**Calculated values for crystals that contain hafnium: volume per atom, density of states near the Fermi level and formation energy**

Each of the 20 crystals that contain hafnium in the table has been treated with PBEsol in VASP 6.6.1, and the volume per atom, density of states near the Fermi level and formation energy given there are the results of these calculations.

```
crystal	structure	volume per atom (Å³)	DOS within 0.2 eV of the Fermi level (states/eV per atom)	formation energy (eV/atom)
ZrHf	P-3m1	22.0	0.92	0.010
ZrHfZn	I4mm	19.4	0.93	-0.176
HfTa3	Cmmm	18.5	1.48	0.087
ZrHfSiGe	Pmmm	17.9	0.43	-0.594
Hf3Pt4Si	Pm	17.4	0.50	-0.974
HfAg2PbO4	P-3m1	15.9	0.40	-1.313
Hf2GaC	R-3m	15.8	0.27	-0.813
HfWSi2Ge2	C2	15.3	0.33	-0.317
HfCu2	I4/mmm	14.6	0.48	-0.134
HfNiRuSi2	Cccm	14.2	0.42	-0.786
ZrHfB2	P4/mmm	14.1	0.56	-0.413
HfNiSi2	Pmn2_1	13.8	0.29	-0.660
HfRuPb2O6	Fm-3m	12.9	0.30	-1.850
Hf2Nb2N3	R3m	12.4	0.54	-1.285
HfTiRu2N2	Pm	12.1	0.54	-0.707
Hf4C3N	R-3m	12.0	0.15	-1.313
ZrHf2CN2	I4mm	11.8	0.24	-1.698
ZrHf2TiN4	I4/mmm	11.0	0.35	-1.946
Hf2TiCN2	P3m1	11.0	0.30	-1.659
HfRuWN3	I4mm	10.7	0.52	-0.504
```

- At the upper end of the density of states near the Fermi level values stands HfTa3 with 1.48 states/eV per atom. The lower end is held by Hf4C3N, with 0.15 states/eV per atom.
- Broadly speaking, density of states near the Fermi level and formation energy move together: the crystals whose density of states near the Fermi level is higher mostly show a higher formation energy.
- Counter to this trend, the density of states near the Fermi level of Hf2Nb2N3 (0.54 states/eV per atom) is higher than that of HfWSi2Ge2 (0.33 states/eV per atom), and yet the formation energy of Hf2Nb2N3 (-1.285 eV/atom) is lower than that of HfWSi2Ge2 (-0.317 eV/atom).
- Taken together, the 4 crystals that contain carbon reach a mean density of states near the Fermi level of 0.24 states/eV per atom. For the remaining crystals the mean is 0.56 states/eV per atom.